For 19 crystals of space group Pmmm, the table gives the lattice parameter a and formation energy as calculated in SIESTA 5.4.2 at the AM05 level.

```json
[
  {"crystal": "TiGeO4", "a (Å)": 2.92, "formation energy (eV/atom)": -2.414},
  {"crystal": "ZrSiGe2O8", "a (Å)": 2.94, "formation energy (eV/atom)": -2.151},
  {"crystal": "Ti2GeSnO8", "a (Å)": 3.01, "formation energy (eV/atom)": -2.374},
  {"crystal": "TiNbMo2N4", "a (Å)": 3.03, "formation energy (eV/atom)": -1.020},
  {"crystal": "ZrHf2SiO8", "a (Å)": 3.11, "formation energy (eV/atom)": -3.134},
  {"crystal": "Zr2TiNbN4", "a (Å)": 3.13, "formation energy (eV/atom)": -1.822},
  {"crystal": "Hf3TiN4", "a (Å)": 3.15, "formation energy (eV/atom)": -2.024},
  {"crystal": "ZrHf3N4", "a (Å)": 3.19, "formation energy (eV/atom)": -2.044},
  {"crystal": "NbV2WGe8", "a (Å)": 3.29, "formation energy (eV/atom)": -0.204},
  {"crystal": "NbWMo2Ge8", "a (Å)": 3.31, "formation energy (eV/atom)": -0.204},
  {"crystal": "Ta2NbWGe8", "a (Å)": 3.35, "formation energy (eV/atom)": -0.226},
  {"crystal": "Hf2NbWGe8", "a (Å)": 3.36, "formation energy (eV/atom)": -0.277},
  {"crystal": "HfGe3F10", "a (Å)": 3.63, "formation energy (eV/atom)": -2.621},
  {"crystal": "HfSn3F10", "a (Å)": 3.72, "formation energy (eV/atom)": -2.837},
  {"crystal": "Sr3HfF10", "a (Å)": 3.78, "formation energy (eV/atom)": -4.021},
  {"crystal": "LiLaCdP2", "a (Å)": 4.00, "formation energy (eV/atom)": -0.789},
  {"crystal": "LiLaCdSb2", "a (Å)": 4.26, "formation energy (eV/atom)": -0.599},
  {"crystal": "CsSnBr2Cl", "a (Å)": 4.33, "formation energy (eV/atom)": -1.438},
  {"crystal": "CsSnI2Cl", "a (Å)": 4.59, "formation energy (eV/atom)": -1.286}
]
```

In this table the lattice parameter a and the formation energy show no clear relation. The 4 crystals that contain oxygen have a mean lattice parameter a of 3.00 Å, the others a mean of 3.61 Å. The lattice parameter a is largest for CsSnI2Cl, at 4.59 Å, and smallest for TiGeO4, at 2.92 Å.